For 17 crystals that contain phosphorus I computed the effective hole mass, mean nearest-neighbour distance and density with PBE. The calculations were carried out in VASP, and the table summarizes the results.

\begin{tabular}{lrrrr}
\hline
crystal & structure & hole mass (mₑ) & mean nearest-neighbour distance (Å) & density (g/cm³) \\
\hline
Y2Mg3P4 & P-43m & 0.6 & 2.66 & 2.56 \\
Al2GaP3 & Cc & 0.3 & 2.38 & 2.87 \\
B4P3N & P-43m & 0.3 & 1.80 & 3.05 \\
Al4SbAsP2 & Amm2 & 0.3 & 2.45 & 3.22 \\
Al5GaAs3P3 & P31m & 0.3 & 2.41 & 3.26 \\
Al4As3P & Cc & 0.3 & 2.43 & 3.31 \\
Al5InAs3P3 & Cm & 0.3 & 2.43 & 3.41 \\
Al2Ga2AsP3 & Amm2 & 0.2 & 2.39 & 3.48 \\
Al6Sb3AsP2 & Cm & 0.2 & 2.48 & 3.59 \\
Al8In2Sb2As3P5 & Cm & 0.3 & 2.45 & 3.65 \\
Cs5SrCaP3 & I-4m2 & 0.7 & 3.47 & 3.75 \\
AlGa6InP8 & Pm & 0.2 & 2.39 & 3.90 \\
Sc2AsPO8 & I-4m2 & 3.4 & 1.73 & 3.92 \\
Al2Ga4As3P3 & Cm & 0.2 & 2.41 & 4.05 \\
Ga4InP5 & Imm2 & 0.2 & 2.40 & 4.16 \\
GaInP2 & P3m1 & 0.2 & 2.45 & 4.33 \\
Sn2Pb4P2O13 & Imm2 & 0.9 & 1.94 & 8.25 \\
\hline
\end{tabular}

The effective hole masses and densities in the table do not vary together in any evident manner. Of the crystals in the table, Sn2Pb4P2O13 has the highest density, 8.25 g/cm³, and Y2Mg3P4 has the lowest, 2.56 g/cm³.

The densities obtained with PBE are expected to be slightly below measured values, because PBE usually gives slightly larger volumes.